The table below gives the lattice parameter a, formation energy and band gap of 16 crystals of space group Fm-3m, as calculated with r2SCAN+rVV10 in the unnamed code.

| crystal | a (Å) | formation energy (eV/atom) | band gap (eV) |
|---|---|---|---|
| Cu7Pd | 7.227 | −0.045 | 0.00 |
| Cu7Rh | 7.203 | 0.006 | 0.00 |
| SrNb2PbO6 | 8.075 | −2.694 | 0.00 |
| Fe7Ru | 7.354 | 0.153 | 0.00 |
| Cu7Au | 7.300 | 0.005 | 0.00 |
| In2Co6CN | 7.640 | −0.014 | 0.00 |
| Fe7Co | 7.230 | 0.091 | 0.00 |
| Ba2TaFeO6 | 8.090 | −2.993 | 1.16 |
| ZrSnPb2O6 | 8.208 | −2.196 | 3.00 |
| Ba2NbAlO6 | 7.953 | −3.310 | 3.48 |
| Ba2YNbO6 | 8.434 | −3.467 | 3.54 |
| Sr2TiSnO6 | 7.947 | −3.034 | 3.61 |
| Ba2ScTaO6 | 8.212 | −3.578 | 3.64 |
| Ca2TiSnO6 | 7.853 | −2.922 | 3.68 |
| Sr2ZrHfO6 | 8.245 | −3.640 | 4.11 |
| Ba2TaInO6 | 8.278 | −3.054 | 4.82 |

Of all crystals listed, Fe7Ru has the highest formation energy, at 0.153 eV/atom, and Sr2ZrHfO6 the lowest, at −3.640 eV/atom. Where the band gap is larger, the formation energy is mostly lower. An exception is seen with Ca2TiSnO6 and Ba2NbAlO6: Ca2TiSnO6 has the larger band gap (3.68 eV against 3.48 eV), yet its formation energy (−2.922 eV/atom) is higher than that of Ba2NbAlO6 (−3.310 eV/atom). The tendency is also broken by Ba2TaInO6 and Ba2ScTaO6. Although a larger band gap is found for Ba2TaInO6 (4.82 eV, compared with 3.64 eV for Ba2ScTaO6), its formation energy, −3.054 eV/atom, is higher than the −3.578 eV/atom of Ba2ScTaO6. A mean formation energy of −3.089 eV/atom is found for the 10 crystals that contain oxygen, compared with 0.033 eV/atom for the rest.